For 14 crystals of two elements, the maximum zone-centre phonon frequency without LO shift, Poisson's ratio, transverse speed of sound and bulk modulus below were computed with PET-OMat-S using UPET.

| crystal | structure | max. phonon at Γ, no LO shift (cm⁻¹) | Poisson's ratio | transverse speed of sound (km/s) | bulk modulus (GPa) |
|---|---|---|---|---|---|
| CaSi6 | Cmcm | 442.35 | 0.26 | 3.9 | 71 |
| RuSi | P2_13 | 429.71 | 0.30 | 3.3 | 192 |
| LiAg2 | CdI2 type | 358.68 | 0.35 | 1.6 | 57 |
| AlNi | CsCl type | 293.35 | 0.30 | 3.5 | 158 |
| Al3Cu | P4/mmm | 288.86 | 0.36 | 2.6 | 91 |
| Co7Rh | Fmmm | 253.31 | 0.27 | 3.0 | 163 |
| Mn5Mo3 | P4/mmm | 251.55 | 0.34 | 2.6 | 167 |
| Ni4Pt3 | C2/m | 248.63 | 0.34 | 2.3 | 213 |
| NiW | Pmm2 | 239.05 | 0.36 | 2.2 | 244 |
| Co3Au | Cu3Au type | 223.92 | 0.29 | 2.7 | 181 |
| NbW4 | Fmmm | 221.49 | 0.31 | 2.6 | 268 |
| TaNb3 | Fm-3m | 203.58 | 0.47 | 1.0 | 172 |
| TaW6 | R-3 | 195.29 | 0.31 | 2.6 | 279 |
| CuSn4 | Ccce | 147.57 | 0.35 | 1.5 | 45 |

Where the transverse speed of sound is higher, the Poisson's ratio tends to be lower. Al3Cu goes against this: its transverse speed of sound is higher than that of Ni4Pt3 (2.6 km/s against 2.3 km/s), yet its Poisson's ratio is higher (0.36 against 0.34).

AlNi is another exception: its transverse speed of sound is higher than that of Co7Rh (3.5 km/s against 3.0 km/s), yet its Poisson's ratio of 0.30 is higher than the 0.27 of Co7Rh. The highest transverse speed of sound belongs to CaSi6 (3.9 km/s), the lowest to TaNb3 (1.0 km/s).